# Volume per atom and density of crystals that contain lithium

MACE 0.3.16 calculations with MACE-MPA-0 gave the volume per atom and density of the 8 crystals that contain lithium set out in the table. No calculation was needed for the mean atomic mass, which is fixed by the formula.

| crystal | structure | mean atomic mass (u) | volume per atom (Å³) | density (g/cm³) |
|---|---|---|---|---|
| LiCdAg2 | Heusler | 84 | 18.2 | 7.627 |
| LiTiTe2 | P-3m1 | 78 | 23.6 | 5.443 |
| LiAg2Ge | Heusler | 74 | 16.5 | 7.424 |
| Li3YBr6 | Fm-3m | 59 | 33.2 | 2.943 |
| Li4Hf2WMoO12 | C2 | 43 | 12.8 | 5.553 |
| KLiNb2O6 | R3m | 33 | 13.4 | 4.056 |
| LiMnPO4 | R-3 | 22 | 12.5 | 2.985 |
| NaLi7B4O10 | P1 | 12 | 9.9 | 2.103 |

The volume per atom is largest for Li3YBr6 (33.2 Å³) and smallest for NaLi7B4O10 (9.9 Å³). Mean atomic mass and volume per atom broadly go together here: a higher mean atomic mass usually comes with a larger volume per atom. Compare LiCdAg2 and Li3YBr6. Although LiCdAg2 has the higher mean atomic mass (84 u, with 59 u for Li3YBr6), its volume per atom is smaller, at 18.2 Å³ against 33.2 Å³.